# Data on point defects in crystals that contain aluminium: maximum atomic spin moment and change in volume per atom

Listed here are 8 point defects in crystals that contain aluminium together with their maximum atomic spin moment and change in volume per atom, which were computed with HISS using the unnamed code.

| crystal | crystal structure | defect | max. spin moment of an atom (μB) | change in volume (%) |
|---|---|---|---|---|
| AlRu | CsCl type | 25% Gd | 7.1 | 17.067 |
| AlAgO2 | Pna2_1 | Zn-doped, cell of 32 atoms | 0.5 | 0.608 |
| AlN | wurtzite | Li-doped, cell of 72 atoms | 0.6 | 0.584 |
| AlGaPN | Pmn2_1 | 12.5% Mn | 3.9 | -0.278 |
| AlWO4 | C2/m | Br-doped, cell of 36 atoms | 0.2 | 6.020 |
| YAlO3 | Pnma | Zn-doped, cell of 40 atoms | 0.2 | 1.607 |
| MgAl2O4 | Cmcm | Co-doped, cell of 70 atoms | 3.2 | 0.517 |
| BaLaAlS4 | P2_1/m | Zr-doped, cell of 28 atoms | 0.6 | -1.393 |

Within this set, knowing the maximum atomic spin moment of a crystal says little about its change in volume per atom. Among the entries, AlRu with 25% Gd has the largest change in volume per atom at 17.067 %, while Zr-doped BaLaAlS4 has the smallest, at -1.393 %.